# Point defects in crystals that contain silicon: maximum shift of a host atom, outward shift of the neighbours and defect formation energy

Using PBE in GPAW, we obtain the maximum shift of a host atom, outward shift of the neighbours and defect formation energy of 13 point defects in crystals that contain silicon. The table below lists the results.

| crystal | crystal structure | defect | max. shift of a host atom (Å) | mean outward shift of neighbours (Å) | defect formation energy (eV) |
|---|---|---|---|---|---|
| Si3Ge7 | R3m | Si vacancy (site 3 of 3), cell of 29 atoms | 0.51 | -0.29 | 2.5 |
| Si3Ge | R-3m | Si vacancy (next to 4 Si), cell of 31 atoms | 0.45 | -0.10 | 3.1 |
| SiGe7 | P3m1 | Ge vacancy (site 4 of 7), cell of 31 atoms | 0.37 | -0.18 | 2.2 |
| SiGe | Amm2 | Ge vacancy (next to 2 Ge and 2 Si), −1.2% biaxial strain in the (100) plane, cell of 31 atoms | 0.37 | -0.26 | 2.8 |
| Ca2Si3C | R32 | Ca vacancy (next to 2 C, 6 Ca and 12 Si), cell of 23 atoms | 0.23 | 0.00 | 2.1 |
| Si7Ge | I-42m | Si vacancy (site 1 of 3), cell of 31 atoms | 0.18 | -0.17 | 3.4 |
| Si2GeSn | Cm | Si-on-Sn antisite (site 2 of 3), cell of 36 atoms | 0.18 | -0.18 | -0.1 |
| Si5GeN8 | Pm | Si vacancy (site 5 of 5), cell of 27 atoms | 0.16 | 0.09 | 11.1 |
| W2MoSi6 | C222 | W vacancy, cell of 35 atoms | 0.13 | -0.08 | 2.2 |
| Ti2SiGe | Pmmm | Ti vacancy (site 1 of 2), cell of 31 atoms | 0.12 | -0.06 | 1.9 |
| NbSiC2 | P6_3mc | Nb vacancy, cell of 31 atoms | 0.11 | 0.10 | 3.4 |
| Si4GeC3 | P-43m | Ge-on-Si antisite, cell of 32 atoms | 0.09 | 0.08 | 0.8 |
| YAlSi | Cmcm | Si vacancy, cell of 35 atoms | 0.07 | -0.01 | 1.5 |

The maximum shift of a host atom is largest for the Si vacancy in Si3Ge7, at 0.51 Å, and smallest for the Si vacancy in YAlSi, at 0.07 Å. On the whole, the outward shift of the neighbours falls as the maximum shift of a host atom rises, with some exceptions. Compared with the W vacancy in W2MoSi6, the Ca vacancy in Ca2Si3C has a larger maximum shift of a host atom, 0.23 Å against 0.13 Å, but an outward shift of the neighbours that is larger, 0.00 Å against -0.08 Å. Likewise, the Si vacancy in Si5GeN8 has a larger maximum shift of a host atom than the Si vacancy in YAlSi (0.16 Å versus 0.07 Å) and still has an outward shift of the neighbours that is larger, with 0.09 Å against -0.01 Å. For the crystals that contain germanium, 9 in number, the mean maximum shift of a host atom is 0.27 Å, while the remaining crystals average 0.14 Å.

Only neutral defects appear, and the reference for exchanged atoms is the pure elements.